**Computed minimum direct gaps of crystals of space group Pnma**

The values in the table were obtained from LDA calculations in VASP 6.6.1 and cover the minimum direct gaps of 6 crystals of space group Pnma. The geometries came from an earlier relaxation with PBEsol. Unlike the other columns, the mean atomic mass did not come from the calculations. It followed directly from the formula.

| crystal | mean atomic mass (u) | minimum direct gap (eV) |
|---|---|---|
| SrZrO3 | 45.37 | 3.7 |
| MgGeO3 | 28.99 | 3.0 |
| Cu2HIO | 54.20 | 0.5 |
| PbF2 | 81.73 | 4.4 |
| CsI3 | 128.40 | 1.9 |
| SrHfO3 | 62.82 | 4.1 |

Within this set, knowing the minimum direct gap of a crystal said little about its mean atomic mass. In this set, the minimum direct gap was largest for PbF2, with 4.4 eV, and smallest for Cu2HIO, with 0.5 eV.